Listed here are 8 crystals of space group P3m1 that contain selenium together with their minimum direct gap and lattice parameter a. The calculations used rev-vdW-DF2 as implemented in CP2K 2026.2.

```
crystal,minimum direct gap (eV),a (Å)
Cd5HgSe3S3,0.206,4.288
ZnCd3Se4,0.411,4.285
ZnCdSe2,0.469,4.196
Sn2Se3S,0.509,3.884
W4TeSe4S3,0.594,3.292
WMoTeSe3,0.735,3.394
WMo3Te6Se2,0.915,3.531
WMoSe2S2,1.400,3.243
```

Crystals with a larger minimum direct gap mostly have a smaller lattice parameter a. The trend does not hold for WMo3Te6Se2 and W4TeSe4S3. Although the minimum direct gap of WMo3Te6Se2 is larger (0.915 eV versus 0.594 eV), its lattice parameter a is larger (3.531 Å versus 3.292 Å). Averaged over the 3 crystals that contain molybdenum, the minimum direct gap is 1.017 eV. The remaining crystals average 0.438 eV.